# Table of minimum optical phonon frequency, bulk modulus, maximum zone-centre phonon frequency without LO shift and volume per atom for crystals that contain antimony

The table lists the minimum optical phonon frequency, bulk modulus, maximum zone-centre phonon frequency without LO shift and volume per atom of 15 crystals that contain antimony, calculated with PBE in SIESTA 5.4.2.

```json
[
  {"crystal": "GaInSb2", "structure": "R-3m", "min. optical phonon at Γ (cm⁻¹)": 60.91, "bulk modulus (GPa)": 51.06, "max. phonon at Γ, no LO shift (cm⁻¹)": 114.75, "volume per atom (Å³)": 27.14},
  {"crystal": "HgSb4", "structure": "P2_1/c", "min. optical phonon at Γ (cm⁻¹)": 23.33, "bulk modulus (GPa)": 21.25, "max. phonon at Γ, no LO shift (cm⁻¹)": 167.04, "volume per atom (Å³)": 33.71},
  {"crystal": "PdPtBiSb", "structure": "P3m1", "min. optical phonon at Γ (cm⁻¹)": 75.47, "bulk modulus (GPa)": 103.96, "max. phonon at Γ, no LO shift (cm⁻¹)": 168.56, "volume per atom (Å³)": 22.68},
  {"crystal": "InSb", "structure": "wurtzite", "min. optical phonon at Γ (cm⁻¹)": 30.59, "bulk modulus (GPa)": 36.64, "max. phonon at Γ, no LO shift (cm⁻¹)": 171.03, "volume per atom (Å³)": 36.76},
  {"crystal": "NaSb", "structure": "P4/mmm", "min. optical phonon at Γ (cm⁻¹)": 120.35, "bulk modulus (GPa)": 33.02, "max. phonon at Γ, no LO shift (cm⁻¹)": 183.71, "volume per atom (Å³)": 26.68},
  {"crystal": "GaIn2Sb3", "structure": "Cc", "min. optical phonon at Γ (cm⁻¹)": 32.57, "bulk modulus (GPa)": 38.73, "max. phonon at Γ, no LO shift (cm⁻¹)": 197.19, "volume per atom (Å³)": 34.66},
  {"crystal": "Ga3InSb2As2", "structure": "Amm2", "min. optical phonon at Γ (cm⁻¹)": 36.87, "bulk modulus (GPa)": 48.25, "max. phonon at Γ, no LO shift (cm⁻¹)": 222.24, "volume per atom (Å³)": 28.87},
  {"crystal": "Na4PtRuSb4", "structure": "C2/m", "min. optical phonon at Γ (cm⁻¹)": 38.14, "bulk modulus (GPa)": 30.31, "max. phonon at Γ, no LO shift (cm⁻¹)": 223.33, "volume per atom (Å³)": 25.98},
  {"crystal": "Ir2Sb", "structure": "antifluorite", "min. optical phonon at Γ (cm⁻¹)": 150.75, "bulk modulus (GPa)": 205.35, "max. phonon at Γ, no LO shift (cm⁻¹)": 228.10, "volume per atom (Å³)": 18.75},
  {"crystal": "InAlSb2", "structure": "R3m", "min. optical phonon at Γ (cm⁻¹)": 40.93, "bulk modulus (GPa)": 43.10, "max. phonon at Γ, no LO shift (cm⁻¹)": 303.69, "volume per atom (Å³)": 33.40},
  {"crystal": "ZnSiSb2", "structure": "R3m", "min. optical phonon at Γ (cm⁻¹)": 47.28, "bulk modulus (GPa)": 46.44, "max. phonon at Γ, no LO shift (cm⁻¹)": 344.84, "volume per atom (Å³)": 29.35},
  {"crystal": "Al4Sb3As", "structure": "P3m1", "min. optical phonon at Γ (cm⁻¹)": 41.74, "bulk modulus (GPa)": 52.46, "max. phonon at Γ, no LO shift (cm⁻¹)": 346.03, "volume per atom (Å³)": 28.83},
  {"crystal": "Al3SbAs2", "structure": "P3m1", "min. optical phonon at Γ (cm⁻¹)": 54.23, "bulk modulus (GPa)": 60.45, "max. phonon at Γ, no LO shift (cm⁻¹)": 362.75, "volume per atom (Å³)": 25.91},
  {"crystal": "In2BSb2As", "structure": "P3m1", "min. optical phonon at Γ (cm⁻¹)": 30.49, "bulk modulus (GPa)": 48.90, "max. phonon at Γ, no LO shift (cm⁻¹)": 571.00, "volume per atom (Å³)": 28.46},
  {"crystal": "MgGeSbN", "structure": "P3m1", "min. optical phonon at Γ (cm⁻¹)": 106.16, "bulk modulus (GPa)": 49.38, "max. phonon at Γ, no LO shift (cm⁻¹)": 609.67, "volume per atom (Å³)": 21.76}
]
```

The minimum optical phonon frequency is highest for Ir2Sb (150.75 cm⁻¹) and lowest for HgSb4 (23.33 cm⁻¹). Crystals with a higher minimum optical phonon frequency mostly have a smaller volume per atom. InAlSb2 departs from this pattern relative to In2BSb2As. Its minimum optical phonon frequency is higher, 40.93 cm⁻¹ against 30.49 cm⁻¹, while its volume per atom is larger, 33.40 Å³ against 28.46 Å³. InSb and In2BSb2As show that a similar minimum optical phonon frequency need not mean a similar volume per atom. The minimum optical phonon frequencies are 30.59 cm⁻¹ and 30.49 cm⁻¹, the volumes per atom 36.76 Å³ and 28.46 Å³. The mean minimum optical phonon frequency is 38.73 cm⁻¹ for the 6 crystals that contain indium and 73.05 cm⁻¹ for the others.